### Computed values of volume per atom, density, effective electron mass and formation energy for crystals that contain germanium

Calculations with LDA in GPAW yield the volume per atom, density, effective electron mass and formation energy of 7 crystals that contain germanium, which the table collects.

| crystal | structure | volume per atom (Å³) | density (g/cm³) | electron mass (mₑ) | formation energy (eV/atom) |
|---|---|---|---|---|---|
| GeSeS | Pc | 23.67 | 4.3 | 0.47 | -0.30 |
| SiGeSe2S2 | P1 | 23.20 | 3.9 | 0.51 | -0.43 |
| Na2SrGeS4 | I-42m | 22.56 | 3.1 | 0.49 | -1.26 |
| Ge3Sn3N8 | Pm | 13.78 | 5.9 | 0.18 | -0.08 |
| HfGeO3 | cubic perovskite | 13.11 | 7.6 | 0.28 | -2.40 |
| TaAlGe2O6 | Fm-3m | 10.91 | 6.8 | 0.27 | -2.26 |
| SiGe3O8 | Immm | 8.86 | 5.8 | 0.30 | -2.28 |

With 23.67 Å³, GeSeS has the largest volume per atom of all, while the volume per atom of SiGe3O8, 8.86 Å³, is the smallest in the table. A larger volume per atom is, for the most part, accompanied by a higher formation energy.

The tendency does not hold for SiGeSe2S2 and Ge3Sn3N8. Although SiGeSe2S2 has a larger volume per atom (23.20 Å³, compared with 13.78 Å³), its formation energy is lower: -0.43 eV/atom against -0.08 eV/atom. A mean volume per atom of 23.14 Å³ is found for the 3 crystals that contain sulfur, compared with 11.66 Å³ for the rest. Whether every one of these crystals can actually be made is not settled by such calculations. Some are known only on paper.